Calculated with PW91 in SIESTA, the volume per atom and density of 8 crystals of three elements are collected in the table below. The column of mean atomic mass needs no calculation, since it follows from the formula.

| crystal | structure | mean atomic mass (u) | volume per atom (Å³) | density (g/cm³) |
|---|---|---|---|---|
| Si2SnO6 | C222 | 30 | 16.47 | 3.0 |
| Li2SnN2 | P-3m1 | 32 | 10.63 | 5.0 |
| MoSiC2 | P3m1 | 37 | 11.83 | 5.2 |
| Ti2P4Se | P-6m2 | 43 | 23.23 | 3.0 |
| Sc3SnB | Pm-3m | 53 | 20.11 | 4.4 |
| Zn6Se5S | C2/m | 68 | 19.09 | 5.9 |
| Cd8SeS7 | P3m1 | 75 | 26.04 | 4.8 |
| ScPtBi | half-Heusler | 150 | 23.37 | 10.6 |

Taken over the whole table, a larger volume per atom is mostly found together with a higher mean atomic mass. Compare Zn6Se5S and Ti2P4Se. Although the mean atomic mass of Zn6Se5S is higher (68 u against 43 u), its volume per atom (19.09 Å³) is smaller than the 23.23 Å³ of Ti2P4Se.